Computed mean nearest-neighbour distance, shear modulus and elastic constant C44 of crystals that contain sodium

The mean nearest-neighbour distance, shear modulus and elastic constant C44 shown here were obtained from MACE-MPA-0 calculations in MACE 0.3.16 for 7 crystals that contain sodium.

| crystal | structure | mean nearest-neighbour distance (Å) | shear modulus (GPa) | C44 (GPa) |
|---|---|---|---|---|
| NaLu2AgO4 | I-4m2 | 2.25 | 53 | 51 |
| Na2ZrMoO6 | R3 | 2.05 | 55 | 50 |
| NaLi3Nb4N8 | R-3m | 2.18 | 84 | 49 |
| Na3Bi2PS6 | P-3m1 | 2.79 | 26 | 27 |
| NaZnP | P4/nmm | 2.67 | 23 | 22 |
| Na2PtH4 | I4/mmm | 1.91 | 18 | 14 |
| Na3P | ReO3 type | 2.74 | 8 | 4 |

- I found that a higher shear modulus usually went together with a higher elastic constant C44.
- The trend was broken by NaLi3Nb4N8 and NaLu2AgO4: although the shear modulus of NaLi3Nb4N8 (84 GPa) was higher than that of NaLu2AgO4 (53 GPa), its elastic constant C44 (49 GPa) was lower than that of NaLu2AgO4 (51 GPa).
- The elastic constant C44 ranged from 4 GPa for Na3P to 51 GPa for NaLu2AgO4.